**Computed longitudinal speed of sound, Young's modulus and Debye temperature for a set of crystals that contain antimony**

The table lists the longitudinal speed of sound, Young's modulus and Debye temperature of 16 crystals that contain antimony, all calculated with MACE-MPA-0 in MACE 0.3.16.

```
crystal            structure  longitudinal speed of sound (km/s)  Young's modulus (GPa)  elastic Debye temperature (K)
TaNb2SbO10                Pm                               6.760                 163.83                            466
GaB3SbP3                 R3m                               6.158                 110.37                            417
LiAgSb2O6                R32                               5.625                 116.83                            381
AlGa3SbP3               P3m1                               5.309                  88.25                            339
Al8In2Sb4AsP5             Cm                               5.295                  77.82                            316
WMoSbAsP2                 Cm                               5.241                 184.42                            369
TaFeSb          half-Heusler                               5.237                 185.52                            315
Al5SbAs5P                 Cm                               5.072                  58.98                            276
Ga4SbAsP2                 Cm                               4.744                  83.04                            303
Ni6Sn2BiSb              Pmm2                               4.323                 121.54                            291
Cu3Sb2P4               P-43m                               4.240                  45.14                            223
GaInSbP                 Pmm2                               4.111                  62.07                            239
In12BiSb4AsP6             Cm                               3.699                  46.74                            195
LiSbSe2                 Pmmn                               3.324                  45.84                            220
Al3In3Bi2SbAs3            Cm                               3.296                  35.92                            168
TlSbS3                  Pnma                               2.323                  22.32                            141
```

The highest Young's modulus belongs to TaFeSb (185.52 GPa), the lowest Young's modulus to TlSbS3 (22.32 GPa). There is a tendency for the Debye temperature to be higher in crystals whose Young's modulus is higher. Compare TaFeSb with GaB3SbP3: a higher Young's modulus for TaFeSb (185.52 GPa against 110.37 GPa) comes with a lower Debye temperature (315 K against 417 K). The 4 crystals that contain indium have a mean Young's modulus of 55.64 GPa, the others one of 102.17 GPa.